## Computed values: Young's modulus and bulk modulus of crystals of space group P2/m

The table below lists the Young's modulus and bulk modulus of 11 crystals of space group P2/m, all calculated with rigid-ion Morse in LAMMPS 22 Jul 2025.

| crystal | Young's modulus (GPa) | bulk modulus (GPa) |
|---|---|---|
| SiGe3O8 | 397.6 | 288 |
| Si3GeO8 | 375.5 | 299 |
| SiGe2SnO8 | 344.9 | 271 |
| TiSi3O8 | 340.4 | 287 |
| SiGeSn2O8 | 331.1 | 253 |
| Si2GeSnO8 | 326.7 | 274 |
| Zr2GeSnO8 | 315.8 | 254 |
| GeSn3O8 | 313.6 | 229 |
| Zr3GeO8 | 312.0 | 267 |
| SiSn3O8 | 296.1 | 232 |
| Li2CoGeO4 | 176.7 | 134 |

- As a general pattern, the Young's modulus tends to be higher where the bulk modulus is higher. Some crystals may not follow it.
- Not every pair follows it. Compare Zr3GeO8 and SiGeSn2O8: the bulk modulus of Zr3GeO8 is 267 GPa, that of SiGeSn2O8 is 253 GPa, but for the Young's modulus we find 312.0 GPa for Zr3GeO8 and 331.1 GPa for SiGeSn2O8, so the Young's modulus of Zr3GeO8 is lower.
- Here is another way to group the data. Taking only the 7 crystals that contain silicon, the mean bulk modulus is 272 GPa. All the others give 221 GPa.